Results for crystals with the rock-salt structure: volume per atom and elastic constant C11

Each row of the table is one of 12 crystals with the rock-salt structure, with its volume per atom and elastic constant C11 as obtained from CHGNet 0.3.0 calculations in the chgnet package.

```
crystal,volume per atom (Å³),C11 (GPa)
ThN,17.290,285.70
LaS,25.370,128.84
HgO,15.071,141.98
CdO,13.647,146.60
LaSb,34.797,51.51
InN,13.197,133.43
MgO,9.642,214.60
LaAs,28.954,93.39
MgS,17.854,118.64
GeC,10.299,358.37
ScP,18.984,96.58
SiGe,17.503,151.32
```

In this table, a higher elastic constant C11 mostly goes along with a smaller volume per atom. InN and ThN are one counterexample. The elastic constant C11 of ThN (285.70 GPa) is higher than that of InN (133.43 GPa), but the volume per atom of ThN (17.290 Å³) is larger than that of InN (13.197 Å³). SiGe and HgO also depart from the tendency: the elastic constant C11 is higher for SiGe (151.32 GPa) than for HgO (141.98 GPa), whereas the volume per atom is larger for SiGe (17.503 Å³) than for HgO (15.071 Å³).